## Table of mean nearest-neighbour distance and surface energy: films with (110) faces that contain oxygen

For 11 films with (110) faces that contain oxygen we have calculated the mean nearest-neighbour distance and surface energy with PBEsol, and the runs were done in VASP. The results are tabulated below.

\begin{tabular}{lrrrr}
\hline
crystal & crystal structure & film & mean nearest-neighbour distance (Å) & surface energy (J/m²) \\
\hline
NbBO4(110) & I4\_1/amd & 6.6 Å & 1.573 & 1.5 \\
HfO2(110) & I4\_1/amd & 4.2 Å & 1.950 & 2.0 \\
MgO(110) & rock salt & 8.9 Å & 2.034 & 2.3 \\
CuPtO2(110) & Pmna & 6.6 Å & 1.917 & 1.4 \\
SbO2(110) & C2/c & 7.9 Å & 1.970 & 1.2 \\
BaSrO2(110) & P4/mmm & 8.0 Å & 2.570 & 0.4 \\
Mg2ZnSnO4(110) & I4mm & 8.7 Å & 2.003 & 0.2 \\
HfSiO4(110) & I4\_1/amd & 7.0 Å & 1.722 & 1.4 \\
Sc2Si2O7(110) & C2/m & 10.1 Å & 1.712 & 1.0 \\
ZrSiO4(110) & I4\_1/amd & 9.4 Å & 1.721 & 1.3 \\
Li2SiO3(110) & Cmc2\_1 & 9.3 Å & 1.702 & 1.0 \\
\hline
\end{tabular}

Mean nearest-neighbour distance and surface energy do not appear to be connected in any clear way across these crystals. Of the crystals listed, MgO(110) has the highest surface energy, at 2.3 J/m², whilst Mg2ZnSnO4(110) has the lowest, at 0.2 J/m². Mean nearest-neighbour distance hardly separates MgO(110) from Mg2ZnSnO4(110) (2.034 Å and 2.003 Å), whereas surface energy does so clearly (2.3 J/m² and 0.2 J/m²).